**Computed surface energy and mean nearest-neighbour distance across films that contain ruthenium**

Below are the surface energy and mean nearest-neighbour distance for 11 films that contain ruthenium, calculated with PET-MAD-S 1.6 as implemented in UPET.

| crystal | crystal structure | film | surface energy (J/m²) | mean nearest-neighbour distance (Å) |
|---|---|---|---|---|
| HfRu(110) | CsCl type | 11.3 Å | 2.59 | 2.74 |
| Ru2N(11-20) | R-3m | 6.9 Å | 1.58 | 1.89 |
| TaRuN(100) | P4/nmm | 6.0 Å | 2.99 | 2.09 |
| RhRu(11-20) | WC type | 8.1 Å | 3.04 | 2.56 |
| Cu2Ru(001) | I4/mmm | 5.8 Å | 1.87 | 2.59 |
| TiAlRu2(110) | Heusler | 4.3 Å | 2.72 | 2.46 |
| RuWO4(100) | Cmmm | 10.1 Å | 1.74 | 1.91 |
| Al3Ru2(001) | I4/mmm | 21.5 Å | 1.46 | 2.53 |
| RuTe2(001) | Pa-3 | 12.8 Å | 0.92 | 2.60 |
| ScRu(110) | CsCl type | 9.1 Å | 2.14 | 2.70 |
| NiRuSi4(101) | P4/mmm | 9.6 Å | 1.20 | 2.33 |

The mean nearest-neighbour distance does not follow the surface energy in any clear way in this set.